Calculated density and mean nearest-neighbour distance of crystals that contain platinum

In the following table I have gathered the density and mean nearest-neighbour distance of 9 crystals that contain platinum, which were obtained from revPBE calculations carried out in SIESTA 5.4.2. The column for mean atomic mass follows from the formula alone and is therefore not a calculated result.

| crystal | mean atomic mass (u) | density (g/cm³) | mean nearest-neighbour distance (Å) |
|---|---|---|---|
| Al8Ag2PtRu (C2) | 60.6 | 5.92 | 2.65 |
| Co2Pt2Si3Ge (Pm) | 83.1 | 9.73 | 2.39 |
| AlNiAgPt (F-43m) | 97.2 | 10.84 | 2.68 |
| PdPt (I4_1/amd) | 150.8 | 16.05 | 2.80 |
| Ni4PtSi10 (R-3m) | 47.4 | 5.47 | 2.37 |
| NiPtRuSi6 (Imm2) | 58.2 | 6.36 | 2.40 |
| PtWO4 (P2/c) | 73.8 | 9.84 | 1.92 |
| Al2Pt (P4/mmm) | 83.0 | 7.62 | 2.60 |
| PtRu2 (C2/c) | 132.4 | 15.15 | 2.71 |

There is a tendency in the table for a higher mean atomic mass to go together with a higher density, even if not every crystal fits it. Al8Ag2PtRu does not follow this trend, however: its mean atomic mass is higher than that of NiPtRuSi6 (60.6 u against 58.2 u), yet its density, 5.92 g/cm³, is lower than the 6.36 g/cm³ of NiPtRuSi6. Since the atoms of Al8Ag2PtRu take up more room than those of NiPtRuSi6 (17.014 Å³ against 15.188 Å³), it ends up less dense despite its heavier atoms. Density being mean atomic mass over volume per atom, this difference in volume accounts for the result. A mean density of 7.19 g/cm³ is found for the 3 crystals that contain silicon, against 10.90 g/cm³ for all the others. The two ends of the range of density are PdPt, with the highest density of 16.05 g/cm³, and Ni4PtSi10, with the lowest density of 5.47 g/cm³.